For 12 crystals that contain lead I calculated density and volume per atom with BLYP. The runs were done in VASP, and the results are in the table. Unlike the other columns, mean atomic mass follows from the formula and was not calculated.

| crystal | structure | mean atomic mass (u) | density (g/cm³) | volume per atom (Å³) |
|---|---|---|---|---|
| CsPbCl3 | cubic perovskite | 89.3 | 3.7 | 39.9 |
| PbTe | rock salt | 167.4 | 7.3 | 38.3 |
| PbSe | rock salt | 143.1 | 7.4 | 32.2 |
| PbSe | CsCl type | 143.1 | 8.1 | 29.5 |
| PbS | WC type | 119.6 | 6.8 | 29.4 |
| PbS | CsCl type | 119.6 | 7.5 | 26.4 |
| Au2Pb | cubic Laves | 200.4 | 13.7 | 24.3 |
| PbF2 | fluorite | 81.7 | 7.3 | 18.6 |
| PbO2 | rutile | 79.7 | 8.5 | 15.5 |
| PbHNO4 | P1 | 40.9 | 4.5 | 15.0 |
| PbO2 | fluorite | 79.7 | 9.6 | 13.8 |
| PbTiO3 | cubic perovskite | 60.6 | 7.8 | 12.9 |

There is a positive tendency between mean atomic mass and volume per atom. Where the mean atomic mass is higher, the volume per atom is mostly larger too. Au2Pb goes against this: its mean atomic mass is higher than that of CsPbCl3 (200.4 u against 89.3 u), yet its volume per atom is smaller (24.3 Å³ against 39.9 Å³).

Splitting the table, the 4 crystals that contain oxygen average 14.3 Å³ in volume per atom, against 29.8 Å³ for all others. Volume per atom ranges from 12.9 Å³ for PbTiO3 to 39.9 Å³ for CsPbCl3.